Computed electron affinity and band gap, films that contain selenium

Calculations with HSE06 in VASP gave the electron affinity and band gap of the 9 films that contain selenium in this table. The geometries come from an earlier relaxation with another method, PBEsol.

| crystal | crystal structure | film | electron affinity (eV) | band gap (eV) |
|---|---|---|---|---|
| Pb4TeSe2S(110) | P4mm | 15.4 Å | 3.7 | 0.87 |
| MgZn3CdSe5(11-20) | R3m | 8.2 Å | 3.5 | 2.98 |
| GaCuSe2(110) | I-42d | 7.9 Å | 3.7 | 2.14 |
| Mg2SeS(010) | Pmmn | 21.3 Å | 2.7 | 2.82 |
| Ca4Sb2Se(11-20) | P-6m2 | 5.0 Å | 2.2 | 1.20 |
| Pb2SeS(100) | Pmn2_1 | 8.6 Å | 3.3 | 1.58 |
| ScInSeS(11-20) | – | 7 Å, Se at the surface | 3.3 | 1.75 |
| Sn2Pb3Te3Se2(010) | Imm2 | 6.3 Å | 3.1 | 1.08 |
| Zn2CdTe2Se(11-20) | P3m1 | 6.4 Å | 3.4 | 2.50 |

In this table, band gap and electron affinity show no clear relation.